## Computed mean nearest-neighbour distance and minimum direct gap across crystals of three elements

For 10 crystals of three elements, mean nearest-neighbour distance and minimum direct gap were calculated with VASP at the r2SCAN+D4 level, and the results are collected below.

| crystal | structure | mean nearest-neighbour distance (Å) | minimum direct gap (eV) |
|---|---|---|---|
| CsKTe | half-Heusler | 3.7276 | 2.58 |
| Mg3Te2Se | P3m1 | 2.6716 | 2.54 |
| MgCd2S3 | P3m1 | 2.4867 | 2.08 |
| Ga2SeS | P6_3mc | 2.3937 | 1.79 |
| ZnCdSe2 | P3m1 | 2.4977 | 1.25 |
| ZnHgS2 | P-4m2 | 2.3921 | 0.94 |
| GaIn3Se4 | P3m1 | 2.6019 | 0.78 |
| Cd2HgS3 | P3m1 | 2.5432 | 0.77 |
| ZnIn2S4 | R3m | 2.4374 | 0.61 |
| AgInTe2 | I-42d | 2.7873 | 0.56 |

In this table, minimum direct gap and mean nearest-neighbour distance show no clear relation to each other. Taking the 3 crystals that contain indium separately, their mean minimum direct gap is 0.65 eV, and that of the others 1.71 eV. Among these crystals, CsKTe has the largest minimum direct gap (2.58 eV) and AgInTe2 the smallest (0.56 eV). The minimum direct gap of CsKTe (2.58 eV) is close to that of Mg3Te2Se (2.54 eV), but the mean nearest-neighbour distance is not: 3.7276 Å compared with 2.6716 Å.